# Table of mean nearest-neighbour distance, surface energy, density of states near the Fermi level and work function for films with (110) faces that contain carbon

Listed below are 12 films with (110) faces that contain carbon with their mean nearest-neighbour distance, surface energy, density of states near the Fermi level and work function, as calculated with PBE in GPAW.

| crystal | crystal structure | film | mean nearest-neighbour distance (Å) | surface energy (J/m²) | DOS within 0.2 eV of the Fermi level (states/eV per atom) | work function (eV) |
|---|---|---|---|---|---|---|
| V2CN(110) | P4/mmm | 4.1 Å | 1.999 | 1.181 | 1.03 | 3.7 |
| HfNbCN(110) | P4/mmm | 4.5 Å | 2.159 | 1.540 | 0.45 | 2.9 |
| V2BC(110) | P4/mmm | 8.4 Å | 2.050 | 1.448 | 0.43 | 4.5 |
| TaNbC2(110) | P4/mmm | 9.0 Å | 2.142 | 1.514 | 0.43 | 3.5 |
| TiTaNbC3(110) | I4mm | 4.4 Å | 2.146 | 1.716 | 0.41 | 3.4 |
| Ta2NbC3(110) | I4/mmm | 4.5 Å | 2.149 | 1.704 | 0.39 | 3.3 |
| LaC2(110) | I4/mmm | 11.2 Å | 1.745 | 0.546 | 0.38 | 2.4 |
| Ti2CN(110) | P4/mmm | 6.4 Å | 2.097 | 1.385 | 0.32 | 3.5 |
| Sc2BC2(110) | I4/mmm | 9.4 Å | 1.775 | 1.164 | 0.32 | 3.3 |
| HfTaC2(110) | P4/mmm | 4.6 Å | 2.211 | 1.768 | 0.28 | 3.1 |
| ZrTiC2(110) | P4/mmm | 6.8 Å | 2.203 | 1.523 | 0.26 | 4.0 |
| ZrHfC2(110) | P4/mmm | 9.4 Å | 2.290 | 1.696 | 0.17 | 4.0 |

HfTaC2(110) showed the highest surface energy in the table (1.768 J/m²), while the lowest surface energy, 0.546 J/m², was found for LaC2(110). The crystals with the higher surface energy generally also had the larger mean nearest-neighbour distance.

Compared with ZrTiC2(110), TiTaNbC3(110) had a higher surface energy, 1.716 J/m² against 1.523 J/m², but a smaller mean nearest-neighbour distance, 2.146 Å against 2.203 Å, contrary to the tendency. A mean surface energy of 1.675 J/m² was found for the 4 crystals that contain tantalum, compared with 1.310 J/m² for the remainder.